# The minimum optical phonon frequency, formation energy and maximum zone-centre phonon frequency without LO shift of crystals that contain arsenic as calculated

The minimum optical phonon frequency, formation energy and maximum zone-centre phonon frequency without LO shift shown in the table for 12 crystals that contain arsenic are not measured but computed, using PET-MAD-S 1.6 as implemented in UPET 0.3.1.

```json
[
  {"crystal": "Ga2AsN3", "structure": "R3", "min. optical phonon at Γ (cm⁻¹)": -315.6, "formation energy (eV/atom)": 0.035, "max. phonon at Γ, no LO shift (cm⁻¹)": 653},
  {"crystal": "BeGeAs2", "structure": "P3m1", "min. optical phonon at Γ (cm⁻¹)": 71.5, "formation energy (eV/atom)": -0.169, "max. phonon at Γ, no LO shift (cm⁻¹)": 525},
  {"crystal": "BeGeAs2", "structure": "R3m", "min. optical phonon at Γ (cm⁻¹)": 75.4, "formation energy (eV/atom)": -0.188, "max. phonon at Γ, no LO shift (cm⁻¹)": 525},
  {"crystal": "Zn2Ge2SbAsP2", "structure": "P1", "min. optical phonon at Γ (cm⁻¹)": 77.1, "formation energy (eV/atom)": -0.189, "max. phonon at Γ, no LO shift (cm⁻¹)": 349},
  {"crystal": "In4Sb2AsP", "structure": "R3m", "min. optical phonon at Γ (cm⁻¹)": 30.4, "formation energy (eV/atom)": -0.261, "max. phonon at Γ, no LO shift (cm⁻¹)": 302},
  {"crystal": "CsAsTe2", "structure": "P4/mbm", "min. optical phonon at Γ (cm⁻¹)": -112.8, "formation energy (eV/atom)": -0.362, "max. phonon at Γ, no LO shift (cm⁻¹)": 191},
  {"crystal": "In4AsP3", "structure": "Cm", "min. optical phonon at Γ (cm⁻¹)": 51.9, "formation energy (eV/atom)": -0.366, "max. phonon at Γ, no LO shift (cm⁻¹)": 314},
  {"crystal": "AlGa5As4P2", "structure": "Pmm2", "min. optical phonon at Γ (cm⁻¹)": 56.3, "formation energy (eV/atom)": -0.489, "max. phonon at Γ, no LO shift (cm⁻¹)": 396},
  {"crystal": "Al5As2P2N", "structure": "R3m", "min. optical phonon at Γ (cm⁻¹)": 63.2, "formation energy (eV/atom)": -0.614, "max. phonon at Γ, no LO shift (cm⁻¹)": 713},
  {"crystal": "Al5AsP4", "structure": "R3m", "min. optical phonon at Γ (cm⁻¹)": 64.0, "formation energy (eV/atom)": -0.709, "max. phonon at Γ, no LO shift (cm⁻¹)": 479},
  {"crystal": "Al3B2AsN6", "structure": "P3m1", "min. optical phonon at Γ (cm⁻¹)": 31.2, "formation energy (eV/atom)": -0.754, "max. phonon at Γ, no LO shift (cm⁻¹)": 1064},
  {"crystal": "CaAgAs", "structure": "P-62m", "min. optical phonon at Γ (cm⁻¹)": 73.4, "formation energy (eV/atom)": -0.901, "max. phonon at Γ, no LO shift (cm⁻¹)": 238}
]
```

For this set of crystals, the formation energy and the minimum optical phonon frequency vary largely independently of one another. In reading the phonon frequencies below, keep in mind that a negative value is the usual way of writing an imaginary one, which means that the structure cannot be stable in this form. A calculation of this sort does not establish that a crystal can be made, and some of the crystals considered here exist only on paper.